Table: maximum shift of a host atom and density of states near the Fermi level for carbon vacancies

We look at 12 carbon vacancies in this table. The columns hold the maximum shift of a host atom and density of states near the Fermi level. Every value was calculated with GPAW using PBEsol.

```json
[
  {"crystal": "InC", "crystal structure": "rock salt", "defect": "C vacancy, cell of 31 atoms", "max. shift of a host atom (Å)": 0.08, "DOS within 0.4 eV of the Fermi level (states/eV per atom)": 0.483},
  {"crystal": "Si6GeSn2C7", "crystal structure": "P3m1", "defect": "C vacancy (site 7 of 7), cell of 47 atoms", "max. shift of a host atom (Å)": 0.39, "DOS within 0.4 eV of the Fermi level (states/eV per atom)": 0.190},
  {"crystal": "Si3C", "crystal structure": "P3m1", "defect": "C vacancy, cell of 35 atoms", "max. shift of a host atom (Å)": 1.48, "DOS within 0.4 eV of the Fermi level (states/eV per atom)": 0.175},
  {"crystal": "Si2Ge3C", "crystal structure": "P3m1", "defect": "C vacancy, cell of 23 atoms", "max. shift of a host atom (Å)": 1.58, "DOS within 0.4 eV of the Fermi level (states/eV per atom)": 0.265},
  {"crystal": "Ta3WC2", "crystal structure": "P3m1", "defect": "C vacancy (next to 3 Ta and 3 W), cell of 23 atoms", "max. shift of a host atom (Å)": 0.04, "DOS within 0.4 eV of the Fermi level (states/eV per atom)": 0.494},
  {"crystal": "Si8GeC3", "crystal structure": "P3m1", "defect": "C vacancy (site 2 of 3), cell of 35 atoms", "max. shift of a host atom (Å)": 1.46, "DOS within 0.4 eV of the Fermi level (states/eV per atom)": 0.175},
  {"crystal": "Si2GeC", "crystal structure": "P3m1", "defect": "C vacancy, +2% biaxial strain in the (0001) plane, cell of 35 atoms", "max. shift of a host atom (Å)": 1.45, "DOS within 0.4 eV of the Fermi level (states/eV per atom)": 0.181},
  {"crystal": "Ge2PbC3", "crystal structure": "P3m1", "defect": "C vacancy (site 2 of 3), cell of 23 atoms", "max. shift of a host atom (Å)": 0.16, "DOS within 0.4 eV of the Fermi level (states/eV per atom)": 0.209},
  {"crystal": "SiGe2C", "crystal structure": "Pmn2_1", "defect": "C vacancy, cell of 31 atoms", "max. shift of a host atom (Å)": 0.32, "DOS within 0.4 eV of the Fermi level (states/eV per atom)": 0.292},
  {"crystal": "Si5GeC4", "crystal structure": "Cm", "defect": "C vacancy (site 4 of 4), cell of 29 atoms", "max. shift of a host atom (Å)": 1.26, "DOS within 0.4 eV of the Fermi level (states/eV per atom)": 0.063},
  {"crystal": "ZrTa2C3", "crystal structure": "P-3m1", "defect": "C vacancy (next to 3 Ta and 3 Zr), cell of 23 atoms", "max. shift of a host atom (Å)": 0.07, "DOS within 0.4 eV of the Fermi level (states/eV per atom)": 0.310},
  {"crystal": "HfTa4C5", "crystal structure": "C2/m", "defect": "C vacancy (next to 6 Ta), cell of 29 atoms", "max. shift of a host atom (Å)": 0.09, "DOS within 0.4 eV of the Fermi level (states/eV per atom)": 0.296}
]
```

Start with the extremes. The C vacancy in Si2Ge3C has the largest maximum shift of a host atom in the table, at 1.58 Å. The C vacancy in Ta3WC2 has the smallest, at 0.04 Å. The density of states near the Fermi level and the maximum shift of a host atom tend to move in opposite directions in this table. A crystal with a higher density of states near the Fermi level will most often have a smaller maximum shift of a host atom. A few may break the pattern. The trend does not hold for every pair. Compare the C vacancy in Si2Ge3C with the C vacancy in Si5GeC4. The density of states near the Fermi level of the C vacancy in Si2Ge3C is 0.265 states/eV per atom, that of the C vacancy in Si5GeC4 is 0.063 states/eV per atom. But the maximum shift of a host atom of the C vacancy in Si2Ge3C is larger, at 1.58 Å against 1.26 Å.